Calculations with PET-OMat-S in UPET 0.3.1 provided the Young's modulus, elastic constant C11 and bulk modulus of the 12 crystals of space group P-3m1 collected in the following table.

```
crystal	Young's modulus (GPa)	C11 (GPa)	bulk modulus (GPa)
Cs2MnCoI6	8.39	16	9.2
Cs4AuRhC4	26.91	29	30.0
Rb4PdPtC4	40.38	37	34.2
MgMnTe2	52.97	77	47.0
TlIr2Pb2	55.64	120	95.5
Ta2Nb	85.90	218	179.3
FeCo3	144.29	239	133.3
Hf5TaSi2C4	292.76	330	189.4
CoRh	294.16	405	215.0
Hf2TiC3	397.31	449	231.9
Ta2NbC3	438.53	524	304.3
W3Mo5N8	518.02	607	360.6
```

The values of the Young's modulus span the interval between 8.39 GPa, found for Cs2MnCoI6, and 518.02 GPa, found for W3Mo5N8. Sorting the table by the elastic constant C11 yields precisely the same sequence as sorting it by the Young's modulus.